Listed here are 18 crystals of space group Pmm2 together with their density of states near the Fermi level, maximum zone-centre phonon frequency without LO shift and minimum optical phonon frequency, each calculated with PBE in CP2K.

| crystal | DOS within 0.2 eV of the Fermi level (states/eV per atom) | max. phonon at Γ, no LO shift (cm⁻¹) | min. optical phonon at Γ (cm⁻¹) |
|---|---|---|---|
| VWN2 | 0.50 | 630.8 | 211.1 |
| AlBSbN | 0.29 | 842.9 | 117.9 |
| PdIrSi2 | 0.30 | 360.4 | 108.3 |
| WMoN2 | 0.53 | 573.5 | 100.1 |
| PtIrSi2 | 0.39 | 375.1 | 95.0 |
| NbAgIrMo | 0.82 | 240.2 | 90.3 |
| TiVGe2 | 0.69 | 328.4 | 81.4 |
| HfSiSnC | 0.72 | 799.4 | 58.3 |
| SrHf7 | 0.88 | 175.6 | 50.2 |
| Ge7Pb | 0.09 | 261.2 | 40.0 |
| GeSn2Pb | 0.16 | 184.9 | 32.6 |
| ZrHf2Nb | 1.20 | 148.1 | 26.8 |
| BaCaIN | 0.12 | 397.4 | 26.1 |
| MoGeSnC | 0.53 | 580.9 | 20.5 |
| GaInSbN | 0.31 | 486.5 | -25.3 |
| Cd4Te2SeS | 0.23 | 176.4 | -41.4 |
| ZnPbSbP | 0.17 | 261.7 | -78.5 |
| Sn2TeN | 0.39 | 283.1 | -130.3 |

Of the crystals in the table, ZrHf2Nb has the highest density of states near the Fermi level (1.20 states/eV per atom) and Ge7Pb the lowest (0.09 states/eV per atom). No clear relation between the minimum optical phonon frequency and the density of states near the Fermi level is apparent in this table. Negative values in the phonon table denote imaginary frequencies. Their presence indicates that the structure is not stable in this form. The calculations say nothing about whether all of these crystals can be made. Some of them have not been made and exist only as proposals.